# Values of effective hole mass and band gap in crystals of space group Cm

Calculations with WC, run in GPAW 26.7.0, provide the effective hole mass and band gap of the 9 crystals of space group Cm below. Before these calculations, a relaxation with PBE fixed the crystal structures. The formula gives the mean atomic mass directly. It is not an outcome of the calculations.

```
crystal     mean atomic mass (u)  hole mass (mₑ)  band gap (eV)
Al4SbAs2P                   51.3           0.230          0.850
AlGa2InP4                   50.6           0.256          1.151
YGa2InN4                    49.9           0.585          0.568
KZrTiBiO6                   48.3           0.969          3.014
AlGa3In2N6                  45.8           0.331          0.964
LiZrTiBiO6                  45.1           1.785          2.943
Al2Ga3InN6                  38.5           0.581          1.663
Al8SbP7                     34.7           0.321          0.477
Sc3InO6                     34.6           2.899          3.237
```

As a rule, the effective hole mass is larger where the band gap is larger, with some exceptions. One exception involves AlGa2InP4 and YGa2InN4. The band gap of AlGa2InP4 (1.151 eV) exceeds that of YGa2InN4 (0.568 eV), while its effective hole mass (0.256 mₑ) is smaller than that of YGa2InN4 (0.585 mₑ). Another exception appears with Al8SbP7 and Al4SbAs2P. Although Al4SbAs2P has the larger band gap, 0.850 eV compared with 0.477 eV for Al8SbP7, its effective hole mass of 0.230 mₑ is smaller than that of Al8SbP7, which is 0.321 mₑ. The mean effective hole mass is 1.884 mₑ for the 3 crystals that contain oxygen and 0.384 mₑ for all other entries.

WC usually gives band gaps smaller than the measured values.